# Calculated lattice parameter c and bulk modulus of crystals of space group Pmm2 that contain selenium

We ran SevenNet-l3i5 calculations in SevenNet 0.13.0 for 9 crystals of space group Pmm2 that contain selenium. The table gives the resulting lattice parameter c and bulk modulus for each of them.

| crystal | c (Å) | bulk modulus (GPa) |
|---|---|---|
| ZnHgTeSe | 6.27 | 41.70 |
| ZnCdTeSe | 6.25 | 44.18 |
| Mg2Cd2TeSe3 | 6.20 | 40.71 |
| Zn2Cd2TeSe3 | 6.15 | 47.29 |
| MgZnTeSe | 6.13 | 43.71 |
| ZnBe2CdTeSe3 | 5.86 | 54.22 |
| BeCdSeS | 5.83 | 62.68 |
| Zn2Be2TeSe3 | 5.69 | 59.52 |
| MnBeSeS | 5.65 | 76.72 |

As a rule, though not without exceptions, a crystal with a higher bulk modulus in this table has a smaller lattice parameter c. An exception to this trend shows up with ZnHgTeSe and Mg2Cd2TeSe3. Although ZnHgTeSe has the higher bulk modulus of the two (41.70 GPa against 40.71 GPa), its lattice parameter c is larger, at 6.27 Å against 6.20 Å. At the top of the range, the bulk modulus of MnBeSeS is highest, at 76.72 GPa. At the bottom sits Mg2Cd2TeSe3, with 40.71 GPa.